Values of mean nearest-neighbour distance, minimum optical phonon frequency and Debye temperature across crystals of four elements

What follows are 11 crystals of four elements with their mean nearest-neighbour distance, minimum optical phonon frequency and Debye temperature. Every value comes from our own PET-OMAD-S calculations in UPET 0.3.1.

| crystal | structure | mean nearest-neighbour distance (Å) | min. optical phonon at Γ (cm⁻¹) | elastic Debye temperature (K) |
|---|---|---|---|---|
| Ag3Ir3W4Mo2 | Pm | 2.699 | 79.10 | 342.2 |
| Cd2HgSeS2 | Imm2 | 2.546 | 27.85 | 178.0 |
| GaBPN | P3m1 | 1.772 | 150.69 | 719.6 |
| TaNbCN | P4/mmm | 2.202 | -122.43 | 549.2 |
| Sn5Pb5Te4S6 | Cm | 2.882 | 18.75 | 172.7 |
| Al3In3PN5 | P3m1 | 2.011 | 32.55 | 306.5 |
| Zr3VC2N2 | R3m | 2.213 | 124.20 | 683.3 |
| In4SbAs2P | R3m | 2.628 | 31.11 | 225.0 |
| AlGa3InAs5 | R3m | 2.470 | 35.65 | 293.0 |
| YSc2Al2N5 | R3m | 2.176 | 100.33 | 804.6 |
| ScAl2GaN4 | R-3m | 2.081 | 129.66 | 889.3 |

The mean nearest-neighbour distance ranges from 1.772 Å for GaBPN up to 2.882 Å for Sn5Pb5Te4S6. There is a rough trend in the table: a larger mean nearest-neighbour distance mostly comes with a lower Debye temperature. Take Zr3VC2N2 (mean nearest-neighbour distance 2.213 Å, Debye temperature 683.3 K) and Al3In3PN5 (mean nearest-neighbour distance 2.011 Å, Debye temperature 306.5 K). The first has the larger mean nearest-neighbour distance, but its Debye temperature is higher, which goes against the trend. The table lists imaginary phonon frequencies as negative values. Where one occurs, the structure cannot be taken as stable in the form given.